### Films with (11-20) faces: electron affinity and band gap

The table below lists the electron affinity and band gap of 7 films with (11-20) faces, calculated with PBE in CP2K 2026.2. I should mention that the geometries were relaxed with PBEsol before these calculations were done.

| crystal | crystal structure | film | electron affinity (eV) | band gap (eV) |
|---|---|---|---|---|
| SrPbF4(11-20) | R-3m | 4.1 Å | 1.279 | 5.19 |
| BN(11-20) | wurtzite | 8.9 Å | 2.779 | 3.85 |
| MgZnO2(11-20) | R3m | 4.9 Å | 3.369 | 2.10 |
| GaAlN2(11-20) | R3m | 9.4 Å | 3.611 | 2.10 |
| Al3As2P(11-20) | P3m1 | 7.9 Å | 4.378 | 1.21 |
| B2PN(11-20) | P3m1 | 5.8 Å | 4.421 | 0.88 |
| AlBP2(11-20) | P3m1 | 13.9 Å | 4.205 | 0.48 |

The electron affinity and the band gap mostly move in opposite directions here: when the electron affinity is larger, the band gap tends to be smaller. This does not hold for Al3As2P(11-20) and AlBP2(11-20). Although Al3As2P(11-20) has a larger electron affinity, 4.378 eV against 4.205 eV, its band gap of 1.21 eV is larger than the 0.48 eV of AlBP2(11-20). For the 3 crystals that contain phosphorus, the average electron affinity is 4.335 eV. For all the others it is 2.760 eV. The electron affinity ranges from 1.279 eV for SrPbF4(11-20) to 4.421 eV for B2PN(11-20).